Crystals of space group P3m1 that contain phosphorus: effective hole mass, lattice parameter a and band gap

This table gives calculated effective hole mass, lattice parameter a and band gap for 6 crystals of space group P3m1 that contain phosphorus. All values come from rev-vdW-DF2 calculations that we run in CP2K.

| crystal | hole mass (mₑ) | a (Å) | band gap (eV) |
|---|---|---|---|
| Al5InP6 | 0.384 | 3.9302 | 1.38 |
| Al5GaAs3P3 | 0.261 | 3.9617 | 1.24 |
| Al3SbAsP | 0.247 | 4.1052 | 0.60 |
| K2Sn2SbP | 0.266 | 4.2822 | 0.31 |
| Ag2PbPI | 0.363 | 4.4000 | 0.71 |
| K2Pb2SbP | 0.269 | 4.4459 | 0.41 |

The largest lattice parameter a we find is that of K2Pb2SbP, 4.4459 Å, and the smallest lattice parameter a is that of Al5InP6, 3.9302 Å. Crystals with a larger band gap tend to have a smaller lattice parameter a. Ag2PbPI does not follow this trend. Its band gap is larger than that of Al3SbAsP (0.71 eV against 0.60 eV), but its lattice parameter a is larger (4.4000 Å against 4.1052 Å). The mean lattice parameter a is 3.9990 Å for the 3 crystals that contain aluminium, compared with 4.3760 Å for the rest of the table.